Values of net spin moment per atom, degree of spin polarisation near the Fermi level and density of states near the Fermi level for 15 crystals that contain oxygen are given below. They were computed with GPAW 26.7.0 using WC. Structure relaxation was carried out with PBEsol prior to the calculations reported here. Mean atomic masses are obtained from the formulas and are independent of the calculations.

```
crystal,mean atomic mass (u),net moment per atom (μB),degree of spin polarisation (%),DOS within 0.2 eV of the Fermi level (states/eV per atom)
Sr2CuWO6 (Fm-3m),51.86,0.10,92.92,0.2
LaInNi2O6 (R3),46.71,0.08,15.91,0.4
Ti2MnFeO6 (R3),30.25,0.10,92.75,0.4
HfRuSn2O6 (P4/mmm),61.30,0.09,7.88,0.4
ScTiO3 (R3c),28.16,0.15,8.97,0.4
RuSnPb2O6 (C2/m),73.02,0.20,93.88,0.4
LaRuBi2O6 (R3),75.39,0.10,93.82,0.5
Sr2RuSnO6 (C2/m),49.10,0.20,99.52,0.5
Ti3InO6 (R3),35.44,0.27,40.97,0.6
VAuSeO (Pmm2),85.72,0.17,31.62,0.6
TiCoO3 (R-3),30.96,0.60,99.99,0.6
LiFeO2 (I4_1/amd),23.70,0.71,50.84,0.7
Fe2O3 (R-3c),31.94,0.40,99.46,0.8
V2SeO2 (I4_1md),42.57,0.49,35.19,0.8
Ce2AuO4 (I4/mmm),77.32,0.23,88.61,1.7
```

Net spin moment per atom: maximum 0.71 μB for LiFeO2, minimum 0.08 μB for LaInNi2O6. Density of states near the Fermi level and net spin moment per atom tend to rise together across the table. Ce2AuO4 departs from the tendency relative to TiCoO3: density of states near the Fermi level 1.7 states/eV per atom against 0.6 states/eV per atom, net spin moment per atom 0.23 μB against 0.60 μB. Its net spin moment per atom is thus smaller although its density of states near the Fermi level is higher. Mean net spin moment per atom: 0.40 μB for the 3 crystals that contain iron, 0.22 μB for the rest.